The table lists the maximum atomic spin moment and density of states near the Fermi level of 8 crystals of four elements, as calculated with LDA+U in GPAW 26.7.0. The crystal structures had been relaxed beforehand with rev-vdW-DF2.

```
crystal           max. spin moment of an atom (μB)  DOS within 0.2 eV of the Fermi level (states/eV per atom)
VFeS2F2 (Pmm2)                                3.79                                                       0.21
Cr2TeCl2O (Pmm2)                              3.57                                                       0.34
CoRuSb2O6 (P4mm)                              2.73                                                       0.50
CoBiSO2 (Pmm2)                                1.98                                                       0.31
LaCoSO2 (Pmm2)                                1.92                                                       0.24
Ni2SBr2O (Pmm2)                               1.34                                                       0.35
CuGe2SnO5 (P3m1)                              0.12                                                       0.20
CdCu2SnO4 (P4mm)                              0.00                                                       0.30
```

In these data, the density of states near the Fermi level gives no clear indication of the maximum atomic spin moment. The maximum atomic spin moment ranges from 0.00 μB for CdCu2SnO4 to 3.79 μB for VFeS2F2.